Computed maximum atomic spin moment and gap between filled and empty levels, point defects in crystals that contain boron

This table collects maximum atomic spin moment and gap between filled and empty levels for 15 point defects in crystals that contain boron, all obtained from HSE06 calculations in VASP. Structures: relaxed in advance with PBEsol, not with the method used for these values.

```
crystal     crystal structure                                                                 defect  max. spin moment of an atom (μB)  gap between filled and empty levels (eV)
GdB3O6                   C2/c                                              Y-doped, cell of 40 atoms                              6.85                                      7.49
AgBC4N4                 P-43m                                             Al-doped, cell of 40 atoms                              0.58                                      2.65
LaSc3B4O12                R32                                                                 25% Ge                              0.35                                      2.06
Li3BS3                   Pnma                                             Si-doped, cell of 28 atoms                              0.23                                      2.00
K3Na3B2S6                 P-1                        B-on-S antisite (site 1 of 3), cell of 28 atoms                              0.20                                      1.65
B3SbAs2                  P3m1                             As vacancy (site 1 of 2), cell of 23 atoms                              0.33                                      1.57
FeBO3                    R-3c                                            B vacancy, cell of 39 atoms                              4.25                                      1.56
AlB3P4                  P-43m                                       P interstitial, cell of 33 atoms                              0.16                                      0.60
GaBAsP                    R3m  P vacancy, −1.2% biaxial strain in the (0001) plane, cell of 27 atoms                              0.29                                      0.59
AlBN2                    P3m1                                             Zn-doped, cell of 36 atoms                              0.16                                      0.00
AlGaB3N5                  R3m                                             Sn-doped, cell of 40 atoms                              0.14                                      0.00
BN                   wurtzite  N vacancy, +1.5% biaxial strain in the (0001) plane, cell of 35 atoms                              0.15                                      0.00
BaAlBO3F2               P-62c                                             La-doped, cell of 48 atoms                              0.63                                      0.00
B2SbAs                  P-4m2                                           As vacancy, cell of 31 atoms                              0.10                                      0.00
BP                       Imm2   P vacancy, −1.2% biaxial strain in the (110) plane, cell of 31 atoms                              0.19                                      0.00
```

The gap between filled and empty levels of the As vacancy in B3SbAs2, 1.57 eV, is close to that of the B vacancy in FeBO3, 1.56 eV. Their maximum atomic spin moments differ clearly: 0.33 μB against 4.25 μB. Crystals with a larger gap between filled and empty levels mostly have a larger maximum atomic spin moment as well. One exception is the B-on-S antisite in K3Na3B2S6 against La-doped BaAlBO3F2: the B-on-S antisite in K3Na3B2S6 has the larger gap between filled and empty levels (1.65 eV against 0.00 eV), yet its maximum atomic spin moment is smaller (0.20 μB against 0.63 μB). Mean gap between filled and empty levels: 2.78 eV for the 4 crystals that contain oxygen, 0.82 eV for the rest.